Here are 13 crystals of space group P6_3/mmc with their formation energy, transverse speed of sound and maximum zone-centre phonon frequency without LO shift, calculated with MACE-MPA-0 using MACE 0.3.16.

| crystal | formation energy (eV/atom) | transverse speed of sound (km/s) | max. phonon at Γ, no LO shift (cm⁻¹) |
|---|---|---|---|
| AlCuO2 | −2.21 | 3.87 | 756.66 |
| CrBeN2 | −0.48 | 4.40 | 715.91 |
| Ta3CrC2 | −0.35 | 2.72 | 633.29 |
| WMoN2 | −0.34 | 4.09 | 604.37 |
| Li2MgPb | −0.21 | 2.02 | 352.18 |
| GaInS3 | −0.51 | 2.53 | 330.95 |
| LiCuSn | −0.22 | 1.79 | 321.99 |
| ScHfSi | −0.47 | 2.65 | 308.41 |
| Cr2AlSi | 0.02 | 2.94 | 246.29 |
| VCu3 | 0.17 | 2.47 | 226.74 |
| Cu3Ir | 0.14 | 1.99 | 224.23 |
| EuPdSb | −0.95 | 1.60 | 165.33 |
| GdZnTl | −0.34 | 1.96 | 164.44 |

- There is a tendency for a higher maximum zone-centre phonon frequency without LO shift to come with a higher transverse speed of sound.
- Li2MgPb doesn't follow this. Its maximum zone-centre phonon frequency without LO shift is higher than that of Cr2AlSi (352.18 cm⁻¹ against 246.29 cm⁻¹), yet its transverse speed of sound, 2.02 km/s, is lower than the 2.94 km/s of Cr2AlSi.
- Of all the crystals here, CrBeN2 has the highest transverse speed of sound (4.40 km/s) and EuPdSb the lowest (1.60 km/s).